Computed volume per atom and Young's modulus for crystals that contain zinc

We collect here the volume per atom and Young's modulus of 18 crystals that contain zinc. rVV10 calculations in the unnamed code provide every value.

```
crystal      structure  volume per atom (Å³)  Young's modulus (GPa)
ZnWO4             P2/c                  11.4                  131.3
ZnAl2SiAs4       I-42m                  23.2                   99.7
ZnAlGaSiAs4        I-4                  23.2                   99.1
ZnS             P6_222                  18.5                   99.0
ZnGa2SiAs4       I-42m                  23.3                   98.3
ZnWO4             C2/c                  12.4                   94.9
Zn2Al2Se5        P-3m1                  23.3                   51.8
ZnAu         CsCl type                  16.6                   46.9
ZnSiSe3            R-3                  22.5                   44.3
ZnPbS2          P6_3mc                  24.8                   43.3
HfZnGe2O5         P3m1                  15.2                   41.8
Zn2SiGeSe6          R3                  23.1                   38.9
ZnGe2SnO5         P3m1                  15.1                   37.5
ZnCl2             R-3m                  21.6                   32.0
MnZnCl4           C2/m                  22.2                   31.8
ZnPbTe2         P6_3mc                  34.3                   31.1
ZnPb2H6         P2_1/c                  15.2                   24.0
ZnI2          P4_2/nmc                  36.3                   22.9
```

ZnWO4 (P2/c) has the smallest volume per atom of the set and ZnI2 the largest, with 11.4 Å³ and 36.3 Å³. The Young's modulus varies from crystal to crystal without any evident link to the volume per atom. A mean volume per atom of 13.5 Å³ characterizes the 4 crystals that contain oxygen, while the remaining crystals average 23.4 Å³. With almost equal volume per atom (23.2 Å³ for ZnAlGaSiAs4, 23.1 Å³ for Zn2SiGeSe6), the two crystals still reach quite different values of Young's modulus, 99.1 GPa and 38.9 GPa. Calculations like these do not establish that every crystal here can be made. Several exist only on paper.